## Computed minimum direct gap and effective electron mass of selected crystals that contain magnesium

We calculated the minimum direct gap and effective electron mass of 14 crystals that contain magnesium with LDA, using GPAW. The results are summarized in the table. The mean atomic mass comes from the formula of each crystal rather than from the calculations.

\begin{tabular}{lrrrr}
\hline
crystal & structure & minimum direct gap (eV) & electron mass (mₑ) & mean atomic mass (u) \\
\hline
Cs2MgAsI & Ima2 & 1.0 & 0.209 & 98.4 \\
MgZn2Te3 & P3m1 & 1.4 & 0.102 & 89.6 \\
Mg2SiSnAs4 & I-4 & 1.1 & 0.100 & 61.9 \\
Mg6Te3SeS2 & Cm & 2.0 & 0.200 & 56.0 \\
MgBeHgS3 & P3m1 & 1.3 & 0.192 & 55.0 \\
Mg3Zn2Cd3S8 & Pm & 1.8 & 0.178 & 49.8 \\
Sr2MgWO6 & I4/m & 3.0 & 1.112 & 47.9 \\
Mg2GaAgS4 & I-42m & 2.0 & 0.208 & 44.3 \\
MgZn2CdO4 & P3m1 & 0.6 & 0.170 & 41.4 \\
Mg4ZnCdO6 & P-3m1 & 2.4 & 0.405 & 30.9 \\
CaMg2P2 & P-3m1 & 2.4 & 0.392 & 30.1 \\
Mg2ZnO3 & P-3m1 & 3.4 & 0.328 & 27.0 \\
CaMgSi2O6 & C2/c & 5.3 & 0.448 & 21.7 \\
Mg2C & antifluorite & 1.8 & 0.263 & 20.2 \\
\hline
\end{tabular}

At 1.112 mₑ, the effective electron mass of Sr2MgWO6 is the largest in the set. At the other end is Mg2SiSnAs4, with 0.100 mₑ. As a rule, the minimum direct gap is larger where the effective electron mass is larger, though the trend is not strict. Compare Cs2MgAsI with Mg3Zn2Cd3S8: the effective electron mass is 0.209 mₑ for Cs2MgAsI and 0.178 mₑ for Mg3Zn2Cd3S8, so Cs2MgAsI has the larger effective electron mass. Its minimum direct gap, however, is smaller, 1.0 eV against 1.8 eV. The same kind of exception appears for MgZn2CdO4 and Mg2SiSnAs4. Of the two, MgZn2CdO4 has the larger effective electron mass, 0.170 mₑ against 0.100 mₑ, but its minimum direct gap is smaller: 0.6 eV against 1.1 eV for Mg2SiSnAs4. Of the crystals listed, 5 contain oxygen. Their mean effective electron mass is 0.493 mₑ, compared with 0.205 mₑ for the others.